Listed below are the formation energy, maximum zone-centre phonon frequency without LO shift, mean nearest-neighbour distance and effective electron mass of 7 crystals of three elements, as calculated with PBE in Quantum ESPRESSO.

```
crystal  structure  formation energy (eV/atom)  max. phonon at Γ, no LO shift (cm⁻¹)  mean nearest-neighbour distance (Å)  electron mass (mₑ)
Cs3NbO8      I-42m                      -1.408                                   878                                1.930                 2.0
KNbS3          R3m                      -0.992                                   385                                2.513                 0.4
TiSiC2         R3m                      -0.117                                   740                                1.939                 0.8
HfTiO4     P-42_1m                      -3.255                                   775                                1.985                 3.3
CaPbO2        Pmma                      -1.909                                   306                                2.318                 0.3
NaIO4       I4_1/a                      -0.630                                   809                                1.936                 0.6
MgZnSe2        R3m                      -0.963                                   283                                2.508                 0.1
```

On the whole, a higher maximum zone-centre phonon frequency without LO shift tends to come with a smaller mean nearest-neighbour distance. KNbS3 and CaPbO2 go against this tendency. With a maximum zone-centre phonon frequency without LO shift of 385 cm⁻¹, KNbS3 is above CaPbO2 (306 cm⁻¹), while the mean nearest-neighbour distance of KNbS3, 2.513 Å, is larger than that of CaPbO2, 2.318 Å. Of all crystals here, MgZnSe2 comes out with the lowest maximum zone-centre phonon frequency without LO shift, 283 cm⁻¹. At the other end is Cs3NbO8, with 878 cm⁻¹.